Calculations with PBE in CP2K gave the maximum atomic spin moments listed here. The table holds 7 crystals that contain carbon. The crystal structures were relaxed beforehand with PBEsol. The mean atomic mass does not depend on the method. It follows from the formula.

| crystal | structure | max. spin moment of an atom (μB) | mean atomic mass (u) |
|---|---|---|---|
| TaV2C3 | P-62c | 1.051 | 53.14 |
| Fe3C | R-3c | 1.957 | 44.89 |
| NbVC2 | P-6m2 | 0.654 | 41.97 |
| Fe3Ni3C2 | C2 | 2.224 | 45.95 |
| Ti3CrCN3 | Pm | 0.419 | 31.20 |
| Ta2CrC3 | C2/m | 2.389 | 74.99 |
| Sc2Fe17C3 | R-3m | 2.557 | 48.88 |

The maximum atomic spin moment ranges from 0.419 μB for Ti3CrCN3 to 2.557 μB for Sc2Fe17C3. Compare mean atomic mass and maximum atomic spin moment. In most cases, the crystal with the higher mean atomic mass also has the larger maximum atomic spin moment. Compare TaV2C3 with Fe3Ni3C2. TaV2C3 has the higher mean atomic mass: 53.14 u against 45.95 u. Its maximum atomic spin moment is smaller, though: 1.051 μB against 2.224 μB. Consider the 3 crystals that contain iron. On average their maximum atomic spin moment is 2.246 μB. The remaining crystals average 1.128 μB.